**Computed density, longitudinal speed of sound and bulk modulus for crystals that contain nickel**

Table 1 lists the density, longitudinal speed of sound and bulk modulus of 8 crystals that contain nickel, calculated at the PET-OMat-S level with UPET.

\begin{tabular}{lrrrr}
\hline
crystal & structure & density (g/cm³) & longitudinal speed of sound (km/s) & bulk modulus (GPa) \\
\hline
FeCo2Ni2 & I4/mmm & 8.78 & 5.49 & 177 \\
Co3Ni3Pd4 & Cm & 10.12 & 4.96 & 174 \\
TiAlNi2 & Heusler & 6.26 & 6.26 & 164 \\
YNi2Pt3 & Cmmm & 13.33 & 4.36 & 166 \\
AlNi2Sb & Pmm2 & 7.43 & 4.63 & 118 \\
Co2NiRuSi8 & R3m & 5.14 & 6.42 & 150 \\
CoNi5CuPt & I2\_12\_12\_1 & 10.96 & 5.27 & 195 \\
ZnCdNi4O8 & I-4 & 5.91 & 5.76 & 134 \\
\hline
\end{tabular}

CoNi5CuPt shows the highest bulk modulus in the set, 195 GPa, and AlNi2Sb the lowest, 118 GPa. Crystals with a higher bulk modulus tend to have a higher density as well. One departure from this trend involves FeCo2Ni2 and YNi2Pt3: although the bulk modulus of FeCo2Ni2 is higher (177 GPa versus 166 GPa), its density, 8.78 g/cm³, is lower than that of YNi2Pt3, 13.33 g/cm³. Likewise, Co2NiRuSi8 shows a higher bulk modulus than AlNi2Sb (150 GPa and 118 GPa, respectively) but a density that is lower (5.14 g/cm³ against 7.43 g/cm³). Although their bulk moduli are almost equal, 164 GPa for TiAlNi2 and 166 GPa for YNi2Pt3, the densities differ markedly: 6.26 g/cm³ against 13.33 g/cm³. Separating the 4 crystals that contain cobalt from the rest gives mean bulk moduli of 174 GPa and 146 GPa, respectively.